Substitution energy and density of states near the Fermi level calculated for phosphorus-doped crystals

Using SIESTA with PBEsol, we computed the substitution energy and density of states near the Fermi level of 12 phosphorus-doped crystals, and the table reports the results.

| crystal | crystal structure | defect | substitution energy (eV) | DOS within 0.4 eV of the Fermi level (states/eV per atom) |
|---|---|---|---|---|
| Ge9Sn | R3m | P-doped, cell of 30 atoms | 0.6 | 0.135 |
| WMoC | I-4m2 | P-doped, cell of 30 atoms | 2.2 | 0.446 |
| HfTiCN | R3m | P-doped, cell of 28 atoms | 1.3 | 0.304 |
| Si3Ge2C | P3m1 | P-doped, cell of 24 atoms | -0.5 | 0.175 |
| Cu4SbAs | P4mm | P-doped, cell of 24 atoms | 0.1 | 0.287 |
| GeSb2Te4 | R-3m | P-doped, cell of 28 atoms | 0.9 | 0.460 |
| CuO | P4_2/mmc | P-doped, cell of 32 atoms | 2.2 | 0.497 |
| InSb | Cmcm | P-doped, cell of 24 atoms | 0.3 | 0.345 |
| FeAg3C6N6 | P-31m | P-doped, cell of 32 atoms | -0.7 | 0.269 |
| Ta2C | CdI2 type | P-doped, cell of 27 atoms | 1.8 | 0.323 |
| ZrTi4N5 | I4/m | P-doped, cell of 30 atoms | 4.1 | 0.425 |
| Y3Si2I | P-3m1 | P-doped, cell of 24 atoms | -2.2 | 0.293 |

Crystals with a higher substitution energy tend to have a higher density of states near the Fermi level as well, although the trend is not strict. P-doped Ge9Sn runs against this trend. Its substitution energy is higher than that of P-doped Y3Si2I (0.6 eV against -2.2 eV), yet its density of states near the Fermi level is lower (0.135 states/eV per atom against 0.293 states/eV per atom). All defects considered here are neutral. Their energies refer to atoms exchanged with the pure elements.